For each of the 10 crystals that contain ruthenium below, the formation energy, Poisson's ratio and Young's modulus were calculated with PBEsol, using the unnamed code.

```
crystal              formation energy (eV/atom)  Poisson's ratio  Young's modulus (GPa)
TiGaAgRu (I-4m2)                        -0.2476            0.409                   96.7
MgRu2 (cubic Laves)                      0.2329            0.409                   98.4
TiAl2Ru (F-43m)                         -0.5608            0.353                  152.2
Nb8Ru (I4/mmm)                          -0.1184            0.367                  160.3
Al2Ru (Pnma)                            -0.5999            0.283                  225.8
NbCuPtRu (P4mm)                         -0.2923            0.345                  228.5
Ru2SiGe (P2_1)                          -0.4990            0.296                  258.7
Al2Ru (Fddd)                            -0.6925            0.246                  273.7
Al4Co2RhRu (I4/mmm)                     -0.7510            0.242                  316.1
Fe7Ru (P-6m2)                            0.0015            0.246                  493.9
```

On the whole, the Poisson's ratio tends to be lower where the Young's modulus is higher. Nb8Ru does not follow this pattern: its Young's modulus is higher than that of TiAl2Ru (160.3 GPa against 152.2 GPa), yet its Poisson's ratio is higher (0.367 against 0.353). The Young's modulus ranges from 96.7 GPa for TiGaAgRu to 493.9 GPa for Fe7Ru.